Crystals of space group Cmc2_1: volume per atom and density

Calculated with SevenNet-l3i5 in SevenNet 0.13.0, the volume per atom and density of 8 crystals of space group Cmc2_1 are summarized in the following table. The column of mean atomic masses follows from the composition alone and required no calculation.

```
crystal   volume per atom (Å³)  density (g/cm³)  mean atomic mass (u)
SrMgH4                    12.6              2.6                  19.3
SiC                       10.9              3.1                  20.0
MgTiSnO5                  12.6              4.5                  33.9
Ga2InAs3                  25.7              5.2                  79.8
La2Ti2O7                  13.0              5.6                  44.1
La2Zr2O7                  15.3              5.6                  52.0
TaGaO4                    12.9              6.8                  52.4
La2Hf2O7                  14.8              7.6                  67.9
```

The volume per atom ranges from 10.9 Å³ for SiC to 25.7 Å³ for Ga2InAs3. There is a clear tendency for the mean atomic mass to be higher in crystals whose volume per atom is larger. Exceptions do occur. SrMgH4 has a larger volume per atom than SiC (12.6 Å³ against 10.9 Å³), yet its mean atomic mass is lower (19.3 u against 20.0 u). For La2Ti2O7 13.0 Å³, La2Zr2O7 15.3 Å³, La2Hf2O7 14.8 Å³, the steps down the group change the volume per atom in both directions.